# Table of change in volume per atom, maximum gap near the Fermi level and distance to the site's neighbours for point defects in crystals that contain phosphorus

Below are 8 point defects in crystals that contain phosphorus with their change in volume per atom, maximum gap near the Fermi level and distance to the site's neighbours, each calculated with r2SCAN using VASP 6.6.1.

```
crystal     crystal structure                      defect  change in volume (%)  max. gap near the Fermi level (eV)  mean distance to neighbours (Å)
BPO4                      I-4   V-doped, cell of 30 atoms                 4.668                                 3.8                           1.7059
Li3PO4                 Pmn2_1                    8.33% Mn                 3.334                                 2.3                           2.1269
InP               zinc blende  Sr-doped, cell of 32 atoms                 2.630                                 1.0                           2.8746
CdP2                   I4_122  Ge-doped, cell of 24 atoms                 1.022                                 0.8                           2.3587
GaP               zinc blende                    12.5% Ge                 0.800                                 0.8                           2.4005
AlIn4As3P2                R3m                    8.33% Cd                −0.316                                 0.7                           2.5777
GaIn2P3                  P3m1                    8.33% Ge                 0.835                                 0.5                           2.5811
In5SbP4                 I-4m2                     12.5% S                 1.545                                 0.2                           2.6517
```

The change in volume per atom and the maximum gap near the Fermi level mostly rise together: a larger change in volume per atom usually comes with a larger maximum gap near the Fermi level. Against the trend, the maximum gap near the Fermi level of In5SbP4 with 12.5% S is smaller than that of GaP with 12.5% Ge, 0.2 eV against 0.8 eV, although its change in volume per atom is larger, 1.545 % against 0.800 %. The change in volume per atom ranges from −0.316 % for AlIn4As3P2 with 8.33% Cd to 4.668 % for V-doped BPO4.